Here 6 crystals of space group I-4m2 that contain oxygen are set side by side by their entropy at 298 K and band gap. Every value was computed with PBEsol using VASP.

| crystal | entropy at 298 K (J/(K·mol of atoms)) | band gap (eV) |
|---|---|---|
| Y2AsPO8 | 17.50 | 4.22 |
| LuYV2O8 | 19.84 | 2.88 |
| LaLuV2O8 | 21.15 | 2.89 |
| Lu2VAsO8 | 20.25 | 3.43 |
| LuScP2O8 | 15.42 | 4.46 |
| ZrHfSi2O8 | 14.80 | 4.78 |

The largest band gap in the table belongs to ZrHfSi2O8, at 4.78 eV, while LuYV2O8 sits at the other end with 2.88 eV. As a rule, crystals with a higher entropy at 298 K here have a smaller band gap, though the pattern is not without exceptions. The trend does not always hold. LaLuV2O8 has a higher entropy at 298 K than LuYV2O8 (21.15 J/(K·mol of atoms) against 19.84 J/(K·mol of atoms)), yet its band gap is larger: 2.89 eV compared with 2.88 eV.